The values in the table below are the maximum zone-centre phonon frequency without LO shift and minimum optical phonon frequency of 8 crystals of space group Pmm2, calculated with MACE-MPA-0 using MACE 0.3.16. The mean atomic mass in the table is not a result of the calculations but follows directly from the formula.

```
crystal	max. phonon at Γ, no LO shift (cm⁻¹)	min. optical phonon at Γ (cm⁻¹)	mean atomic mass (u)
HfTi2SiO8	793	-109.3	35.9
Ca2HfSnO6	770	-154.2	47.3
YCuSO	411	93.9	50.1
ZrHfTi2N4	599	124.5	52.7
FeCo2Ni4Cu	259	142.0	59.0
TaNb3C4	552	78.1	63.5
TaBe2SbAs4	468	49.5	77.6
BaHf2PbO6	710	28.8	79.8
```

HfTi2SiO8 comes out with the highest maximum zone-centre phonon frequency without LO shift in the table (793 cm⁻¹), and FeCo2Ni4Cu with the lowest maximum zone-centre phonon frequency without LO shift (259 cm⁻¹). The minimum optical phonon frequency and the maximum zone-centre phonon frequency without LO shift broadly run against each other here, so that a higher minimum optical phonon frequency usually comes with a lower maximum zone-centre phonon frequency without LO shift. ZrHfTi2N4 and TaBe2SbAs4 go against the trend. With a minimum optical phonon frequency of 124.5 cm⁻¹, ZrHfTi2N4 lies above TaBe2SbAs4 at 49.5 cm⁻¹, while its maximum zone-centre phonon frequency without LO shift is higher, at 599 cm⁻¹ against 468 cm⁻¹. Among the crystals that contain hafnium, of which there are 4, the mean maximum zone-centre phonon frequency without LO shift comes to 718 cm⁻¹. The other crystals have a mean of 422 cm⁻¹.

The table lists the phonon frequencies, and any that are negative are really imaginary. That is the sign that the structure is not stable in this particular form.